## Density and maximum zone-centre phonon frequency without LO shift across a set of crystals of four elements

Here we look at 14 crystals of four elements. For each one, the table gives the density and maximum zone-centre phonon frequency without LO shift, calculated with MACE-MPA-0 using MACE.

| crystal | structure | density (g/cm³) | max. phonon at Γ, no LO shift (cm⁻¹) |
|---|---|---|---|
| Ba2Ti2SO5 | Pmm2 | 5.163 | 719.64 |
| PdIrRu2Si2 | P-6m2 | 11.367 | 353.72 |
| Lu2TiAlO6 | I4/m | 8.179 | 764.57 |
| ZnSi2GeO7 | C2 | 4.309 | 1045.19 |
| Zn4HgSe2S3 | R3m | 5.221 | 302.41 |
| BaCoPdAs2 | I-4m2 | 6.909 | 195.71 |
| HfSiN2O | Cc | 5.471 | 921.45 |
| Pb5TeSeS3 | R3m | 7.566 | 240.37 |
| ZrTaV2Si4 | Pmmm | 6.817 | 362.77 |
| InCuH2O2 | P-4m2 | 5.106 | 3399.20 |
| Mg2ZnCdS4 | Cm | 3.184 | 333.03 |
| Ni2Pt2RuSi4 | P3m1 | 8.931 | 376.78 |
| NaScPBr | R3m | 3.073 | 287.70 |
| La2HfSe2N2 | P-6m2 | 7.154 | 401.68 |

Of all the crystals in the table, PdIrRu2Si2 has the highest density, at 11.367 g/cm³, and NaScPBr has the lowest density, at 3.073 g/cm³. It is natural to ask whether the maximum zone-centre phonon frequency without LO shift and the density are linked. For the crystals in this table, there is no clear sign that they are. The 3 crystals that contain zinc have a mean density of 4.238 g/cm³, while the rest have a mean of 6.885 g/cm³.

It is worth keeping in mind that these calculations do not show whether every crystal here can be made. Some are known only on paper.